The following table gives the c-axis product of resistivity and mean free path, c-axis Drude plasma energy and density of states near the Fermi level for 18 crystals of two elements. Every entry is the result of a PBEsol calculation performed with the unnamed code.

```
crystal  structure  c-axis product of resistivity and mean free path (×10⁻¹⁶ Ω m²)  c-axis Drude plasma energy (eV)  DOS within 0.2 eV of the Fermi level (states/eV per atom)
IrRu        P4/mmm                                                           4.050                            9.944                                                        0.9
MoN        WC type                                                           4.567                            8.626                                                        0.5
WMo2        I4/mmm                                                           6.463                            8.169                                                        0.6
Ta2Be       I4/mcm                                                           7.206                            5.196                                                        0.7
NbMo5       P4/mmm                                                           7.251                            7.533                                                        0.6
TaMo        P4/nmm                                                           7.810                            7.330                                                        0.6
LuC2        I4/mmm                                                           7.810                            8.234                                                        0.2
YC2         I4/mmm                                                           8.155                            7.898                                                        0.3
CdPt        P4/mmm                                                           8.854                            8.187                                                        0.3
Zr2Ga       I4/mcm                                                           8.912                            4.790                                                        0.9
Al3Ni        P-6m2                                                           9.888                            6.240                                                        0.4
InAu5          R32                                                           9.922                            7.740                                                        0.3
PtGe     NiAs type                                                          10.541                            6.492                                                        0.4
TiNi        P4/nmm                                                          13.766                            3.342                                                        1.2
AlCu        P4/nmm                                                          13.872                            5.919                                                        0.2
Al3Cu2       P-3m1                                                          14.235                            5.722                                                        0.3
VAs      NiAs type                                                          15.509                            3.135                                                        0.7
La2C          R-3m                                                          34.784                            2.550                                                        0.7
```

The largest c-axis product of resistivity and mean free path in the table belongs to La2C and the smallest to IrRu. I find that c-axis Drude plasma energy and c-axis product of resistivity and mean free path tend to move in opposite directions: where the c-axis Drude plasma energy is higher, the c-axis product of resistivity and mean free path is usually smaller. I note an exception in InAu5 and Ta2Be. Although InAu5 has a higher c-axis Drude plasma energy (7.740 eV) than Ta2Be (5.196 eV), its c-axis product of resistivity and mean free path of 9.922 ×10⁻¹⁶ Ω m² is larger than the 7.206 ×10⁻¹⁶ Ω m² found for Ta2Be. CdPt and NbMo5 also run against the tendency: the c-axis Drude plasma energy is 8.187 eV for CdPt and 7.533 eV for NbMo5, yet the c-axis product of resistivity and mean free path is 8.854 ×10⁻¹⁶ Ω m² for CdPt and 7.251 ×10⁻¹⁶ Ω m² for NbMo5, so the c-axis product of resistivity and mean free path of CdPt is larger. Averaged over the 3 crystals that contain carbon, the c-axis product of resistivity and mean free path is 16.916 ×10⁻¹⁶ Ω m². For the remaining crystals the mean is 9.523 ×10⁻¹⁶ Ω m².